# Crystals of three elements: calculated band gaps

The following table gives calculated values of band gaps for 8 crystals of three elements. The calculations were carried out in VASP 6.6.1 at the SCAN level. The crystal structures were taken from an earlier relaxation with PBE. No calculation was needed for the mean atomic mass, which is obtained directly from the chemical formula.

```
crystal   structure  band gap (eV)  mean atomic mass (u)
Zr3Si3N8         Pm           2.28                  33.6
GaAlP2          R3m           1.90                  39.7
Na3Ag2F5       Immm           1.36                  38.0
Ge2TeS           Pm           0.21                  76.2
Fe2NiPt        P3m1           0.00                  91.4
CoNiCu2        P4mm           0.00                  61.2
VWN2          P-3m1           0.00                  65.7
Cd3SbP         Cmme           0.00                  98.0
```

As a rule, though not without exceptions, the crystals with a larger band gap are those with a lower mean atomic mass. An exception to the trend appears when Ge2TeS is compared with CoNiCu2. The band gap of Ge2TeS, 0.21 eV, is larger than that of CoNiCu2, 0.00 eV, and still its mean atomic mass is higher, 76.2 u against 61.2 u.